The table collects the calculated energy above the bulk and mean nearest-neighbour distance of 15 sheets that contain zirconium, obtained with PET-OMat-S+D3(BJ) as implemented in UPET 0.3.1.

```
crystal             form  energy above the bulk (J/m²)  mean nearest-neighbour distance (Å)
ZrHf2S6     single layer                         0.409                               2.5434
Zr3HfSe8    single layer                         0.361                               2.5938
Zr2HfSe6    single layer                         0.438                               2.6763
ZrTi3N4Cl4      2 layers                         0.274                               2.1661
ZrHfSe3S        2 layers                         0.440                               2.6098
ZrPI            2 layers                         0.496                               2.6989
Zr3HfS8     single layer                         0.412                               2.5502
ZrHf3S8         2 layers                         0.427                               2.5402
ZrSeS           4 layers                         0.439                               2.6012
ZrS2            2 layers                         0.435                               2.5597
ZrSn3S8     single layer                         0.330                               2.5720
ZrHfSe4         4 layers                         0.469                               2.6719
ZrHfSe2S2       2 layers                         0.437                               2.5851
ZrHf2Se6    single layer                         0.429                               2.6737
ZrSnS4      single layer                         0.358                               2.5620
```

In most cases, the mean nearest-neighbour distance is larger where the energy above the bulk is higher. One deviation is seen for ZrHf3S8 compared with ZrSn3S8: the energy above the bulk is higher for ZrHf3S8 (0.427 J/m²) than for ZrSn3S8 (0.330 J/m²), whereas the mean nearest-neighbour distance of ZrHf3S8 (2.5402 Å) is smaller than that of ZrSn3S8 (2.5720 Å). The largest mean nearest-neighbour distance in the table is found for ZrPI (2.6989 Å), and the smallest mean nearest-neighbour distance for ZrTi3N4Cl4 (2.1661 Å).